## Crystals of space group R-3m: calculated minimum direct gap and mean nearest-neighbour distance

The minimum direct gap and mean nearest-neighbour distance given below for 6 crystals of space group R-3m come from calculations with PBE+D3(BJ) in CP2K 2026.2.

| crystal | minimum direct gap (eV) | mean nearest-neighbour distance (Å) |
|---|---|---|
| LaCuO2 | 2.7 | 1.9793 |
| BP | 2.5 | 1.8555 |
| GaP | 1.2 | 2.2911 |
| AlP | 0.7 | 2.3009 |
| InP | 0.6 | 2.3946 |
| Bi2Te2S | 0.1 | 3.0224 |

The mean nearest-neighbour distance tends to run against the minimum direct gap, being smaller for most crystals whose minimum direct gap is larger. A counterexample is LaCuO2, whose minimum direct gap (2.7 eV) is larger than that of BP (2.5 eV) but whose mean nearest-neighbour distance (1.9793 Å) is larger than the value for BP (1.8555 Å).